The table lists surface energy and mean nearest-neighbour distance for 12 films that contain cobalt, calculated with MACE-MPA-0 in MACE.

| crystal | crystal structure | film | surface energy (J/m²) | mean nearest-neighbour distance (Å) |
|---|---|---|---|---|
| CoB(100) | Pnma | 12.7 Å | 2.608 | 1.95 |
| V2CoRuSi2(100) | Pmn2_1 | 7.4 Å | 2.454 | 2.35 |
| FeCo(010) | Cmme | 4.0 Å | 2.264 | 2.42 |
| VCo2NiSi2(100) | Pmn2_1 | 3.6 Å | 2.184 | 2.26 |
| CoPt2Rh(010) | C2/m | 8.1 Å | 2.159 | 2.59 |
| Fe2CoNi(110) | P4/mmm | 3.6 Å | 2.126 | 2.41 |
| CoRh(10-10) | NiAs type | 6.9 Å | 1.885 | 2.53 |
| Mn2Co2SiGe(11-20) | P-6m2 | 6.0 Å | 1.753 | 2.40 |
| MnCoNiPd(110) | Pmm2 | 4.2 Å | 1.480 | 2.45 |
| ScNbCo2Sb2(11-20) | R3m | 4.2 Å | 1.397 | 2.44 |
| CoPtSi4(11-20) | R-3m | 5.9 Å | 1.350 | 2.33 |
| CoPtSi2(001) | P2_1 | 9.4 Å | 1.254 | 2.33 |

CoB(100) has the highest surface energy in the table, 2.608 J/m², and CoPtSi2(001) the lowest, 1.254 J/m². In this set, mean nearest-neighbour distance shows no clear dependence on surface energy. Mean surface energy: 1.588 J/m² for the 3 entries that contain platinum, 2.017 J/m² for the rest.